The table below lists the calculated formation energy and maximum atomic spin moment of 7 crystals that contain magnesium, obtained with PBE in VASP 6.6.1.

```
crystal              formation energy (eV/atom)  max. spin moment of an atom (μB)
Mg6Ni16Si7 (Fm-3m)                        -0.55                              0.00
MgTi2Co2 (P4/mbm)                         -0.25                              0.00
Mg2ScNi (P6_3cm)                          -0.18                              0.00
Mg2MnGa3 (Cmcm)                           -0.17                              2.31
Mg17Al11Co (Cm)                           -0.03                              0.00
La12MgFe6 (Immm)                           0.05                              1.50
Mg2FeIr5C2 (P4/mbm)                        0.06                              2.84
```

Of all entries, Mg2FeIr5C2 shows the highest formation energy (0.06 eV/atom), while Mg6Ni16Si7 shows the lowest (-0.55 eV/atom). Formation energy and maximum atomic spin moment tend to move together here, a higher formation energy mostly coming with a larger maximum atomic spin moment. Mg17Al11Co runs against this trend. Its formation energy is higher than that of Mg2MnGa3 (-0.03 eV/atom against -0.17 eV/atom), yet its maximum atomic spin moment is smaller (0.00 μB against 2.31 μB).